For 10 crystals that contain hafnium, the band gap and density were computed with optB88-vdW. The program used was CP2K 2026.2. The table summarises the results. The column of mean atomic masses requires no calculation of this kind, since it is determined by the formula alone.

| crystal | band gap (eV) | mean atomic mass (u) | density (g/cm³) |
|---|---|---|---|
| Ba2ZrHfO6 (Fm-3m) | 3.4 | 64.0 | 7.157 |
| HfSiC2 (P6_3mc) | 1.1 | 57.6 | 7.309 |
| Hf2PbC (P6_3/mmc) | 0.0 | 144.0 | 13.205 |
| SrCaHf2O6 (P4/mmm) | 3.8 | 58.1 | 7.024 |
| HfTiN (Cmmm) | 0.0 | 80.1 | 9.607 |
| Hf2WC3 (I4/mmm) | 0.0 | 96.1 | 13.646 |
| HfH2 (I4/mmm) | 0.0 | 60.2 | 11.757 |
| HfSnO3 (R-3) | 2.5 | 69.0 | 6.535 |
| ZrHfSe4 (P2/m) | 0.4 | 97.6 | 6.314 |
| Hf6GeSnC6 (R3m) | 0.0 | 95.3 | 9.165 |

If we separate the 3 crystals that contain oxygen from the rest, we find an average band gap of 3.2 eV for this group and 0.2 eV for the remaining crystals. There is a general tendency for the density to be lower where the band gap is larger. The tendency does not hold for every pair. Compare Ba2ZrHfO6 and ZrHfSe4: Ba2ZrHfO6 has the larger band gap (3.4 eV against 0.4 eV), while its density is higher (7.157 g/cm³ against 6.314 g/cm³).